**Calculated outward shift of the neighbours, maximum shift of a host atom and defect formation energy of point defects in crystals that contain arsenic**

Below are 12 point defects in crystals that contain arsenic, each with its outward shift of the neighbours, maximum shift of a host atom and defect formation energy as calculated with PET-OMat-S in UPET 0.3.1.

```
crystal,crystal structure,defect,mean outward shift of neighbours (Å),max. shift of a host atom (Å),defect formation energy (eV)
BAs,–,"As vacancy, sheet, cell of 31 atoms",-0.40,0.80,6.237
Al5GaAs6,Pmm2,"As vacancy (site 2 of 4), cell of 23 atoms",-0.20,0.35,3.508
AlInAsP,P3m1,"P vacancy, cell of 35 atoms",-0.06,0.93,3.111
GaInAs2,R3m,"As-on-In antisite, cell of 28 atoms",-0.03,0.09,1.345
Ti4As3,I-43d,"Ti vacancy, cell of 27 atoms",-0.03,0.07,-0.336
Mg3Cu2As2Te,P4/mmm,"Mg vacancy (6-fold site), cell of 31 atoms",0.04,0.17,0.795
Mg3AsP,Pmm2,"As-on-P antisite, cell of 30 atoms",0.04,0.10,0.098
BeGeAsP,R3m,"As-on-Ge antisite, cell of 28 atoms",0.04,0.05,0.933
Ga3AlAs4,Pmm2,"Al-on-As antisite (next to 2 Al and 2 Ga), cell of 32 atoms",0.05,0.09,2.799
Ga2AsP,R3m,"P vacancy, cell of 27 atoms",0.10,0.51,2.016
GaIn4Sb3As2,R3m,"In-on-As antisite (site 2 of 2), cell of 30 atoms",0.12,0.14,1.550
AlInSbAs,R3m,"In-on-As antisite, cell of 28 atoms",0.14,0.25,2.143
```

In general, the maximum shift of a host atom rises with the defect formation energy, although not in every case. Counter to this tendency, the maximum shift of a host atom of the Al-on-As antisite in Ga3AlAs4 (0.09 Å) is smaller than that of the Mg vacancy in Mg3Cu2As2Te (0.17 Å), even though the defect formation energy of the Al-on-As antisite in Ga3AlAs4 is higher (2.799 eV vs 0.795 eV). The As-on-Ge antisite in BeGeAsP and the As-on-P antisite in Mg3AsP also depart from the tendency: the As-on-Ge antisite in BeGeAsP has the higher defect formation energy (0.933 eV against 0.098 eV), yet its maximum shift of a host atom is smaller (0.05 Å against 0.10 Å). The defect formation energy ranges from -0.336 eV for the Ti vacancy in Ti4As3 to 6.237 eV for the As vacancy in BAs.

The defect energies refer to neutral defects, with atoms exchanged with the pure elements.